## Table of mean nearest-neighbour distance and transverse speed of sound for crystals of 5 elements

The following entries cover 12 crystals of 5 elements. Their mean nearest-neighbour distance and transverse speed of sound are calculated values, obtained with r2SCAN in VASP.

| crystal | structure | mean nearest-neighbour distance (Å) | transverse speed of sound (km/s) |
|---|---|---|---|
| Be2SiGeAsP3 | P1 | 2.2105 | 4.557 |
| AlGa2BP2N2 | Pm | 1.8633 | 4.683 |
| Al2GaCd3As3Se3 | Cm | 2.4883 | 2.380 |
| Be2SiSnSb2As2 | P1 | 2.3753 | 3.008 |
| ZrHfSiGeO8 | I-4m2 | 1.7573 | 4.081 |
| Al2Ga2Sb2AsP | Pm | 2.4711 | 2.977 |
| CdCuAgSiSe4 | I-4 | 2.4039 | 1.914 |
| GaAgHg2Se3S | Cm | 2.4480 | 1.535 |
| In4CuAgAs2Te4 | C222 | 2.6371 | 1.869 |
| AlIn2Si3C3N3 | P31m | 1.8792 | 4.974 |
| Al3GaSbAs2P | Pm | 2.4416 | 3.307 |
| Be2SiSnSb3As | P1 | 2.4049 | 2.861 |

As a rule, though not without exceptions, the crystals whose mean nearest-neighbour distance is larger have the lower transverse speed of sound. Compared with CdCuAgSiSe4, Al2Ga2Sb2AsP has the larger mean nearest-neighbour distance (2.4711 Å against 2.4039 Å) and yet the higher transverse speed of sound (2.977 km/s against 1.914 km/s). Of the crystals listed, AlIn2Si3C3N3 has the highest transverse speed of sound, at 4.974 km/s, and GaAgHg2Se3S the lowest, at 1.535 km/s. Although the mean nearest-neighbour distance of Al2Ga2Sb2AsP (2.4711 Å) is close to that of GaAgHg2Se3S (2.4480 Å), the transverse speed of sound is 2.977 km/s for the one and 1.535 km/s for the other.